**Densities for a set of crystals of space group Ibam**

The values in the table below are the densities of 6 crystals of space group Ibam, calculated with PBEsol using the unnamed code. I included the mean atomic mass, though it comes from the formula alone and not from the calculations.

| crystal | density (g/cm³) | mean atomic mass (u) |
|---|---|---|
| SiS2 | 1.9 | 30.7 |
| BeI2 | 4.1 | 87.6 |
| SiO2 | 2.5 | 20.0 |
| Zr | 6.8 | 91.2 |
| SiSe2 | 3.6 | 62.0 |
| BeBr2 | 3.2 | 56.3 |

The mean atomic mass and the density broadly go together here, so that a higher mean atomic mass usually comes with a higher density. SiS2 and SiO2 go against the trend. With a mean atomic mass of 30.7 u, SiS2 lies above SiO2 at 20.0 u, while its density is lower, at 1.9 g/cm³ against 2.5 g/cm³.

Density is the mean atomic mass divided by the volume per atom, so the heavier atoms of SiS2 are outweighed by the room they take up, 26.1 Å³ per atom against 13.1 Å³ for SiO2. That is why SiS2 ends up the less dense of the two. The 3 crystals that contain silicon have a mean density of 2.7 g/cm³, while the others average 4.7 g/cm³. The highest density belongs to Zr and the lowest density belongs to SiS2, with values of 6.8 g/cm³ and 1.9 g/cm³. Stepping down the group for the one element that changes does not move the density consistently either way, as the series SiO2 2.5 g/cm³, SiS2 1.9 g/cm³, SiSe2 3.6 g/cm³ shows.